## Survey of estimated Vickers hardness and elastic constant C12 across crystals of space group R3m that contain phosphorus

The estimated Vickers hardness and elastic constant C12 tabulated here were calculated for 17 crystals of space group R3m that contain phosphorus. The calculations used PET-OMat-S and were run in UPET 0.3.1. The column for mean atomic mass follows from each formula alone and is independent of the calculations.

| crystal | estimated Vickers hardness (GPa) | mean atomic mass (u) | C12 (GPa) |
|---|---|---|---|
| GaBP2 | 10.94 | 36 | 47.0 |
| Al5As2P3 | 6.58 | 38 | 47.2 |
| Al3Ga2As2P3 | 6.68 | 46 | 44.0 |
| Al5Sb2P3 | 5.17 | 47 | 36.9 |
| Al2Ga3As2P3 | 6.68 | 51 | 42.2 |
| AlInP2 | 5.48 | 51 | 44.7 |
| AlGa6As4P3 | 6.34 | 60 | 38.5 |
| Ga2AsP | 6.45 | 61 | 37.9 |
| Ga8SbAs2P5 | 6.14 | 62 | 37.1 |
| Al5Sb4P | 4.43 | 65 | 33.8 |
| Ga5As4P | 6.01 | 68 | 36.4 |
| AlInSbP | 4.41 | 74 | 33.5 |
| Ga5Sb2As2P | 5.03 | 77 | 31.5 |
| GaIn4As3P2 | 4.31 | 82 | 34.6 |
| In2AsP | 4.30 | 84 | 34.2 |
| Ga7Sb6P | 4.39 | 89 | 27.5 |
| In5Sb2As2P | 3.20 | 100 | 28.6 |

The estimated Vickers hardness ranges from 3.20 GPa for In5Sb2As2P up to 10.94 GPa for GaBP2. On balance, a higher estimated Vickers hardness goes with a lower mean atomic mass in this set.

An exception is Ga2AsP compared with Al5Sb2P3: although the estimated Vickers hardness of Ga2AsP is higher (6.45 GPa against 5.17 GPa), its mean atomic mass is higher (61 u against 47 u). The 5 crystals that contain indium have a mean estimated Vickers hardness of 4.34 GPa, against 6.24 GPa for the rest.